Films that contain antimony: surface energy, band gap, ionisation energy and electron affinity

I computed surface energy, band gap, ionisation energy and electron affinity for 12 films that contain antimony with PBEsol, using GPAW with local orbitals. The results are in the table.

```
crystal            crystal structure    film  surface energy (J/m²)  band gap (eV)  ionisation energy (eV)  electron affinity (eV)
Al3Sb2P(100)                    Imm2   4.2 Å                    0.6            1.6                    5.27                     3.6
AlGa3Sb4(11-20)                 P3m1   4.3 Å                    0.5            1.4                    5.03                     3.7
In2SbAs(11-20)                  P3m1   4.4 Å                    0.4            1.6                    5.03                     3.5
Ga2SbAs(11-20)                   R3m   4.2 Å                    0.5            1.3                    4.92                     3.6
AlBSbAs(11-20)                   R3m   7.7 Å                    0.9            0.6                    4.89                     4.3
AlIn2SbAs2(11-20)               P3m1   8.7 Å                    0.6            1.0                    4.85                     3.8
In2SbP(11-20)                    R3m   6.6 Å                    0.5            0.3                    4.79                     4.5
GaSb(110)                zinc blende   4.3 Å                    0.5            1.0                    4.69                     3.7
AlGaInBiSb4(100)                 I-4   6.4 Å                    0.3            0.7                    4.65                     4.0
In3Sb2As(010)                   Imm2  13.5 Å                    0.5            0.4                    4.47                     4.1
In2BSb3(100)                    Imm2   8.4 Å                    0.4            0.2                    4.42                     4.2
Ge2BiSbTe5(010)                   Cm   6.0 Å                    0.2            0.6                    4.40                     3.8
```

Of all entries, Al3Sb2P(100) has the highest ionisation energy (5.27 eV) and Ge2BiSbTe5(010) the lowest (4.40 eV). Where the band gap is larger, the ionisation energy is mostly higher as well. GaSb(110) and AlBSbAs(11-20) go against this. GaSb(110) has the larger band gap (1.0 eV against 0.6 eV), yet its ionisation energy is lower: 4.69 eV against 4.89 eV. Mean ionisation energy: 4.94 eV for the 5 crystals that contain aluminium, 4.67 eV for the rest.